The calculations cover 9 crystals of four elements. They were run with PBE in CP2K 2026.2. The table collects the resulting maximum atomic spin moment and degree of spin polarisation near the Fermi level. The atomic positions and cells had already been relaxed with PBEsol. Unlike the other columns, the mean atomic mass is not computed. It is taken from the formula.

```
crystal    structure  mean atomic mass (u)  max. spin moment of an atom (μB)  degree of spin polarisation (%)
Fe2SnPbO6      Fm-3m                  53.4                               2.9                             5.37
FeCoNi2B2       Fmm2                  42.3                               2.1                            38.23
SrFeTeO         Cmcm                  71.8                               3.0                            42.32
La2AlRuO6      Fm-3m                  50.2                               0.6                            44.11
CaFePb2O4       Pmmm                  71.8                               3.1                            49.83
VCr2As2I2       C2/m                  79.8                               3.7                            88.99
Sr2ZrVO6      P4/mmm                  41.3                               1.0                            91.80
La2ScRuO6       I4/m                  52.0                               0.8                            96.66
RuSnPb2O6       C2/m                  73.0                               1.5                            96.70
```

The largest maximum atomic spin moment in the table is that of VCr2As2I2. The smallest is that of La2AlRuO6. A larger maximum atomic spin moment usually means a higher mean atomic mass in this table. The link is a tendency, not an exact one. Compare Fe2SnPbO6 with RuSnPb2O6. The maximum atomic spin moment of Fe2SnPbO6 is larger, 2.9 μB against 1.5 μB. But the mean atomic mass of Fe2SnPbO6 is lower, 53.4 u against 73.0 u. The mean maximum atomic spin moment is 1.0 μB for the 3 crystals that contain ruthenium. It is 2.6 μB for the others.